The table brings together 9 crystals of space group C222 that contain arsenic and their volume per atom, lattice parameter c and lattice parameter b, every figure the result of a calculation with PBEsol, run in Quantum ESPRESSO 7.5. Calculations of this type do not settle whether every crystal listed here can be made, and some of them are purely hypothetical.

| crystal | volume per atom (Å³) | c (Å) | b (Å) |
|---|---|---|---|
| In6AsP5 | 25.786 | 5.91 | 17.72 |
| In4Cu2AsPSe4 | 24.919 | 5.87 | 17.35 |
| Sc4Cu2AsPSe4 | 24.407 | 5.85 | 17.09 |
| Ga4Cu2AsPSe4 | 21.424 | 5.54 | 16.73 |
| Al4Cu2AsPSe4 | 21.375 | 5.54 | 16.72 |
| Al6AsP5 | 20.818 | 5.50 | 16.50 |
| Ga6AsP5 | 20.474 | 5.47 | 16.41 |
| CdHg3As8 | 25.132 | 4.74 | 11.29 |
| Cd3HgAs8 | 24.847 | 4.70 | 11.28 |

The lattice parameter b spans the range from 11.28 Å for Cd3HgAs8 to 17.72 Å for In6AsP5. As a loose trend, the lattice parameter c is larger in those crystals whose lattice parameter b is larger. If the table is split in two, the 4 crystals that contain selenium average 16.97 Å in lattice parameter b, while the remaining ones average 14.64 Å. Where only one element changes, going down a group of the periodic table, the lattice parameter b climbs each time (Al4Cu2AsPSe4 16.72 Å, Ga4Cu2AsPSe4 16.73 Å, In4Cu2AsPSe4 17.35 Å).